For 11 point defects in crystals that contain aluminium, I calculated the change in volume per atom, maximum gap near the Fermi level and distance to the site's neighbours with r2SCAN as implemented in VASP. The results are collected in the following table.

| crystal | crystal structure | defect | change in volume (%) | max. gap near the Fermi level (eV) | mean distance to neighbours (Å) |
|---|---|---|---|---|---|
| Al2Hg3S6 | R3 | Sn-doped, cell of 33 atoms | 1.7 | 0.7 | 2.6174 |
| Al2GaIn2Sb5 | Cm | 25% Hg | -0.6 | 0.5 | 2.7985 |
| GaAl3N4 | Cm | Cd-doped, cell of 32 atoms | 2.4 | 3.0 | 2.1799 |
| AlAgO2 | R-3m | Pb-doped, cell of 28 atoms | 7.2 | 1.1 | 2.2187 |
| TaAlO4 | Pbcn | 3.12% Cl | 2.1 | 3.7 | 2.3422 |
| AlIn2As3 | Imm2 | Ge-doped, cell of 30 atoms | 1.3 | 0.4 | 2.5159 |
| Al3Sb2P | Imm2 | 16.7% Si | -1.2 | 0.2 | 2.5163 |
| ScAl2GaN4 | Pm | 25% O, +1.6% biaxial strain in the (001) plane | -1.0 | 1.5 | 1.9994 |
| AlAgS2 | I-42d | O-doped, cell of 32 atoms | -1.4 | 2.3 | 2.4614 |
| Ga3AlAs4 | Cm | 6.25% Se | 0.9 | 1.0 | 2.5627 |
| Cr4AlCuSe8 | F-43m | 12.5% I | 4.7 | 0.5 | 2.7434 |

Of the crystals in the table, Al2GaIn2Sb5 with 25% Hg has the largest distance to the site's neighbours (2.7985 Å) and ScAl2GaN4 with 25% O the smallest (1.9994 Å). As a rule, though with some exceptions, I find a smaller distance to the site's neighbours for crystals whose maximum gap near the Fermi level is larger. This does not hold for Sn-doped Al2Hg3S6 and Ge-doped AlIn2As3. Although the maximum gap near the Fermi level of Sn-doped Al2Hg3S6 is larger (0.7 eV compared with 0.4 eV), its distance to the site's neighbours of 2.6174 Å is larger than the 2.5159 Å of Ge-doped AlIn2As3.